## Calculated densities of states near the Fermi level of crystals of space group Cmmm

The table lists the densities of states near the Fermi level of 9 crystals of space group Cmmm, calculated with rVV10 in VASP. The crystal structures had been relaxed beforehand with PBEsol. Only the mean atomic mass comes from the formula. It is not an outcome of the calculations.

```
crystal     DOS within 0.2 eV of the Fermi level (states/eV per atom)  mean atomic mass (u)
Al3Pd5                                                           0.38                 76.63
TiWO4                                                            0.59                 49.28
Al3Cu5                                                           0.23                 49.83
HfTiN                                                            0.45                 80.12
Al3Ni5                                                           0.42                 46.80
NbW5                                                             0.41                168.68
Zr4Cu4HgGe                                                       0.77                 89.23
MnFe2Co                                                          1.38                 56.39
Al3Ag5                                                           0.23                 77.54
```

The mean density of states near the Fermi level is 0.32 states/eV per atom for the 4 crystals that contain aluminium and 0.72 states/eV per atom for the others. In this table, the mean atomic mass and the density of states near the Fermi level are not related in any clear way.